The minimum direct gaps of crystals of three elements

The minimum direct gaps of 10 crystals of three elements are listed below. They were computed with the unnamed code, using HSEsol. The geometry of each crystal was relaxed beforehand, using PBE. The mean atomic mass depends only on the formula, not on the calculations.

| crystal | structure | minimum direct gap (eV) | mean atomic mass (u) |
|---|---|---|---|
| Cs2PtCl6 | Fm-3m | 3.4 | 75 |
| Zn3TeS2 | I-4m2 | 1.9 | 65 |
| BaClF | P4/nmm | 6.7 | 64 |
| Zr3HfS8 | I-42m | 1.9 | 59 |
| YInO3 | R32 | 4.1 | 50 |
| Zr3HfO8 | C222 | 5.6 | 48 |
| TiWO5 | Pmn2_1 | 3.1 | 45 |
| Zr3Si3N8 | P-6 | 3.2 | 34 |
| Sc3AlN4 | I4/mmm | 1.4 | 27 |
| Li7NbO6 | R3 | 5.5 | 17 |

At the top of the range in minimum direct gap stands BaClF, with 6.7 eV. At the bottom stands Sc3AlN4, with 1.4 eV. In this table, the minimum direct gap and the mean atomic mass show no clear relation.